Density of states near the Fermi level, mean nearest-neighbour distance and density for a set of crystals of space group Cmmm

This table gives the density of states near the Fermi level, mean nearest-neighbour distance and density of 8 crystals of space group Cmmm, as obtained from PBEsol calculations carried out in Quantum ESPRESSO 7.5.

```
crystal	DOS within 0.2 eV of the Fermi level (states/eV per atom)	mean nearest-neighbour distance (Å)	density (g/cm³)
FeCo3	1.0	2.466	9.084
InAg	0.3	2.836	9.227
Zn4Ni3Ag	0.4	2.506	9.163
YCoIr4	1.3	2.569	15.823
TaNb3W4	0.7	2.734	15.061
Mn2InB2	0.7	2.060	8.048
NbWSe4	0.7	2.501	7.555
Cr3Ge	0.9	2.411	7.880
```

- The density is highest for YCoIr4 (15.823 g/cm³) and lowest for NbWSe4 (7.555 g/cm³).
- Looking down the table, one sees that the mean nearest-neighbour distance mostly follows the density: crystals with a higher density usually have a larger mean nearest-neighbour distance.
- The trend does not hold for YCoIr4 and InAg. Although YCoIr4 has the higher density of the two (15.823 g/cm³ against 9.227 g/cm³), its mean nearest-neighbour distance is smaller than that of InAg (2.569 Å against 2.836 Å).